## Computed values for crystals of space group F-43m that contain oxygen: effective electron mass, lattice parameter a and minimum optical phonon frequency

Calculations with PBE in VASP gave the effective electron mass, lattice parameter a and minimum optical phonon frequency of 7 crystals of space group F-43m that contain oxygen. The table below shows the results. The mean atomic mass was not computed in the calculations. It is derived from the formula.

```
crystal     electron mass (mₑ)  a (Å)  min. optical phonon at Γ (cm⁻¹)  mean atomic mass (u)
HgSO4                     0.44  8.505                           −149.6                  49.4
ZnIn4CdO8                 0.16  9.201                             77.5                  54.6
BaCaLuAsO6                0.37  8.073                           −123.8                  52.3
Cd4SiSnO8                 0.18  9.083                             46.3                  51.7
BaNaTiBiO6                0.34  8.196                            −97.7                  51.3
SiGeO4                    0.48  7.724                           −129.9                  27.5
KLaMgMoO6                 1.05  7.946                           −190.2                  39.4
```

Crystals with a larger lattice parameter a mostly have a smaller effective electron mass. The tendency does not hold for HgSO4 and BaCaLuAsO6. The lattice parameter a of HgSO4 is larger: 8.505 Å against 8.073 Å. But its effective electron mass is larger: 0.44 mₑ against 0.37 mₑ.

Some frequencies in the table are negative. By convention, these are imaginary frequencies. Their presence shows that the structure is not stable in this form.